Table of crystals that contain lead with their computed mean nearest-neighbour distance and density

For 9 crystals that contain lead we calculated the mean nearest-neighbour distance and density with PBEsol in VASP, and the table collects the results. The mean atomic mass is not a calculated result. It follows directly from the formula.

| crystal | mean nearest-neighbour distance (Å) | density (g/cm³) | mean atomic mass (u) |
|---|---|---|---|
| NbPb2BiO6 (Amm2) | 2.063 | 8.04 | 81 |
| CaZr2PbO6 (Cmmm) | 2.175 | 6.47 | 53 |
| BaSn2PbS4 (C2/m) | 2.857 | 5.58 | 89 |
| Ni2AuPb (Heusler) | 2.689 | 14.46 | 130 |
| YbPbSe2 (R-3m) | 2.950 | 8.41 | 135 |
| Pb2Bi2O7 (Fd-3m) | 2.223 | 9.70 | 86 |
| LaSn2Pb (P4/mmm) | 3.382 | 8.85 | 146 |
| BaZr2PbO6 (Pmm2) | 2.183 | 7.08 | 62 |
| PbSe2 (Pbcn) | 2.634 | 6.81 | 122 |

If you scan the mean nearest-neighbour distance column, the top value belongs to LaSn2Pb with 3.382 Å and the bottom value to NbPb2BiO6 with 2.063 Å. The mean nearest-neighbour distance and the mean atomic mass mostly go up together here. Where the mean nearest-neighbour distance is larger, the mean atomic mass is usually higher too. Not every pair fits. For CaZr2PbO6 the mean nearest-neighbour distance is 2.175 Å and for NbPb2BiO6 it is 2.063 Å, so CaZr2PbO6 is ahead there. Its mean atomic mass, however, is lower: 53 u for CaZr2PbO6, 81 u for NbPb2BiO6.